Crystals of space group I-42d that contain nitrogen, calculated formation energy, c-axis lattice thermal conductivity at 300 K, density and mean nearest-neighbour distance

Below are the calculated formation energy, c-axis lattice thermal conductivity at 300 K, density and mean nearest-neighbour distance of 6 crystals of space group I-42d that contain nitrogen. All values were obtained with PET-OMat-S in UPET.

| crystal | formation energy (eV/atom) | c-axis lattice thermal conductivity at 300 K (W/(m K)) | density (g/cm³) | mean nearest-neighbour distance (Å) |
|---|---|---|---|---|
| GaAlN2 | -0.982 | 84 | 4.63 | 1.9198 |
| MgGeN2 | -0.608 | 53 | 4.29 | 1.9418 |
| GaInN2 | -0.217 | 52 | 6.41 | 2.0308 |
| ScInN2 | -0.809 | 35 | 5.07 | 2.1325 |
| InBN2 | -0.283 | 16 | 6.50 | 1.7635 |
| ZnGeN2 | -0.245 | 50 | 5.88 | 1.9283 |

The formation energy is mostly higher where the density is higher, though not in every case. GaAlN2 and MgGeN2 run against this tendency: GaAlN2 has the higher density (4.63 g/cm³ against 4.29 g/cm³), yet its formation energy is lower (-0.982 eV/atom against -0.608 eV/atom). The formation energy ranges from -0.982 eV/atom for GaAlN2 to -0.217 eV/atom for GaInN2.